This entry collects maximum gap near the Fermi level and defect formation energy of 11 point defects in crystals that contain tungsten, each obtained with rev-vdW-DF2 in VASP.

| crystal | crystal structure | defect | max. gap near the Fermi level (eV) | defect formation energy (eV) |
|---|---|---|---|---|
| WMoS4 | P-6m2 | W-on-S antisite (next to 3 Mo), cell of 24 atoms | 0.262 | 6.2 |
| WMo3Te8 | Pmm2 | Mo interstitial, cell of 25 atoms | 0.275 | 2.9 |
| W2Mo2TeSe7 | Pm | Mo vacancy (next to 5 Se and 1 Te), cell of 23 atoms | 0.356 | 4.8 |
| W4TeSe7 | P3m1 | Se vacancy (site 6 of 7), cell of 35 atoms | 0.441 | 3.2 |
| W4Se7S | P3m1 | S interstitial, cell of 37 atoms | 0.520 | 1.3 |
| W3MoSe8 | Pmm2 | Se vacancy (site 2 of 4), cell of 23 atoms | 0.574 | 3.1 |
| WMoTe4 | P-6m2 | Li interstitial, cell of 25 atoms | 0.606 | 0.0 |
| W4Te7Se | Pm | Se-on-Te antisite (site 4 of 7), cell of 24 atoms | 0.773 | −0.7 |
| WSe2 | P6_3/mmc | Li interstitial, cell of 25 atoms | 0.861 | −0.1 |
| W2Se3S | P3m1 | S-on-Se antisite (site 2 of 3), cell of 24 atoms | 0.906 | −0.6 |
| WO2 | P6_3/mmc | Cu interstitial, cell of 25 atoms | 1.021 | 3.0 |

The Cu interstitial in WO2 has the largest maximum gap near the Fermi level in the table (1.021 eV), and the W-on-S antisite in WMoS4 has the smallest maximum gap near the Fermi level (0.262 eV). A larger maximum gap near the Fermi level generally goes with a lower defect formation energy across these crystals. The tendency does not hold for the Cu interstitial in WO2 and the Li interstitial in WMoTe4. With a larger maximum gap near the Fermi level (1.021 eV against 0.606 eV), the Cu interstitial in WO2 still has a higher defect formation energy (3.0 eV against 0.0 eV). Another counterexample comes from the Se vacancy in W4TeSe7, whose maximum gap near the Fermi level (0.441 eV) is larger than that of the Mo interstitial in WMo3Te8 (0.275 eV). Its defect formation energy, however, is higher, at 3.2 eV versus 2.9 eV for the Mo interstitial in WMo3Te8. The 5 crystals that contain molybdenum have a mean maximum gap near the Fermi level of 0.415 eV, the others one of 0.754 eV. Each defect is neutral, and atoms that are added or removed are exchanged with the pure elements.